**Lattice parameter a, density and band gap of crystals of space group Pm-3m that contain oxygen**

This table holds calculated lattice parameter a, density and band gap for 9 crystals of space group Pm-3m that contain oxygen. The method is WC, and the program is SIESTA.

| crystal | a (Å) | density (g/cm³) | band gap (eV) |
|---|---|---|---|
| SrCa3O4 | 4.881 | 3.9 | 3.231 |
| Sr3CaO4 | 5.056 | 4.7 | 3.186 |
| Mg3ZnO4 | 4.249 | 4.4 | 2.282 |
| Mg3CdO4 | 4.418 | 4.8 | 1.059 |
| Sr3PbO | 5.122 | 6.0 | 0.000 |
| Sr3SnO | 5.090 | 5.0 | 0.000 |
| SrPb3O4 | 5.186 | 9.2 | 0.000 |
| Ca3SnO | 4.782 | 3.9 | 0.000 |
| Ba3SnO | 5.409 | 5.7 | 0.000 |

Crystals with a higher density mostly have a larger lattice parameter a too. Compare Mg3CdO4 and SrCa3O4. The density of Mg3CdO4 is higher, 4.8 g/cm³ against 3.9 g/cm³, but its lattice parameter a is smaller: 4.418 Å against 4.881 Å. The lattice parameter a ranges from 4.249 Å for Mg3ZnO4 up to 5.409 Å for Ba3SnO.